### Calculated minimum direct gaps for crystals of four elements

We take 10 crystals of four elements and compare their minimum direct gaps, calculated with PW91 using FLEUR. The atoms sit where a prior PBE relaxation put them. Unlike the other columns, the mean atomic mass is fixed by the formula rather than calculated.

```
crystal,structure,mean atomic mass (u),minimum direct gap (eV)
Cs2NaLaCl6,Fm-3m,64.04,4.6
La2LuYO6,P3m1,63.77,3.5
Ba2ZrTiO6,P4/mmm,50.97,2.0
YScGaN3,P3m1,40.93,1.8
HfGe2SnO6,P4/mmm,53.85,1.6
Sc2Al2GaN5,C2/m,28.36,1.6
YGa2B3N6,P3m1,28.74,1.2
YScAl2N4,Pmm2,30.48,1.0
Ba2HfPbO6,P4/mmm,75.63,0.5
Ba2NaLiBi2,P-62m,120.42,0.4
```

Cs2NaLaCl6 has the largest minimum direct gap in the table, 4.6 eV, while Ba2NaLiBi2 has the smallest, 0.4 eV. Sorting by mean atomic mass does not put the minimum direct gap in any recognisable order.